For 15 point defects in crystals that contain tin, the change in volume per atom and distance to the site's neighbours were calculated with GFN1-xTB in tblite 0.8.0 and are given below.

```
crystal    crystal structure                                                                defect  change in volume (%)  mean distance to neighbours (Å)
Ge5Sn3                 P-43m                                                               16.7% C               -13.658                            2.051
Si3SnC4                 P3m1  Ga-doped, +1.5% biaxial strain in the (0001) plane, cell of 32 atoms                 0.009                            2.047
Si4GeSn3                P3m1                                                              8.33% In                -0.773                            2.629
Si5Sn                  P-3m1                                            Al-doped, cell of 36 atoms                -1.587                            2.518
Si3GeSn2                P3m1                                                                25% Bi                 1.927                            2.765
SiGe2Sn                  R3m                                            Ga-doped, cell of 32 atoms                -0.978                            2.529
Si7Ge3Sn2               P3m1                                                               4.76% P                -0.632                            2.471
Ge7Sn                   P3m1                                             P-doped, cell of 32 atoms                -1.335                            2.484
Si7SnC8                   Cm                                             N-doped, cell of 32 atoms                -0.468                            1.963
Si4Ge5Sn3               P3m1                                                              16.7% Al                -0.467                            2.553
Si7Sn                  P-43m                                             P-doped, cell of 32 atoms                -0.904                            2.393
GeSn             zinc blende                                             B-doped, cell of 32 atoms                -4.381                            2.165
Si5SnC6                 P3m1                                             N-doped, cell of 48 atoms                -0.384                            1.974
Si3Sn                    R3m                                                              14.3% As                -3.242                            2.438
Ge4Sn                   Imm2                                                              6.25% As                -0.062                            2.517
```

The change in volume per atom does not follow the distance to the site's neighbours in any clear way. Ge5Sn3 with 16.7% C and Ga-doped Si3SnC4 have nearly the same distance to the site's neighbours (2.051 Å and 2.047 Å) but clearly different changes in volume per atom (-13.658 % and 0.009 %).